**Minimum direct gaps for a set of crystals that contain aluminium**

Values: minimum direct gaps of 9 crystals that contain aluminium, obtained from SCAN calculations run in VASP 6.6.1. Before these calculations, the structures were relaxed using PBEsol. Unlike the other columns, the mean atomic mass is fixed by the formula.

| crystal | structure | minimum direct gap (eV) | mean atomic mass (u) |
|---|---|---|---|
| Sc2AlGaN4 | P4/mmm | 1.201 | 30.3 |
| Al5SbAs2P2 | I-4m2 | 1.260 | 46.8 |
| Y2ScAlN4 | C2/m | 1.659 | 38.2 |
| Al2GaIn2P5 | Cm | 2.103 | 50.8 |
| LaAl2BiO6 | I-42m | 2.938 | 49.8 |
| Li2AlGaO4 | P-3m1 | 3.795 | 21.8 |
| La3AlO6 | R32 | 4.172 | 54.0 |
| LaAlO3 | I4/mcm | 4.185 | 42.8 |
| AlN | rock salt | 6.370 | 20.5 |

The mean atomic mass does not follow the minimum direct gap in any clear way here. The minimum direct gap is largest for AlN, at 6.370 eV, and smallest for Sc2AlGaN4, at 1.201 eV.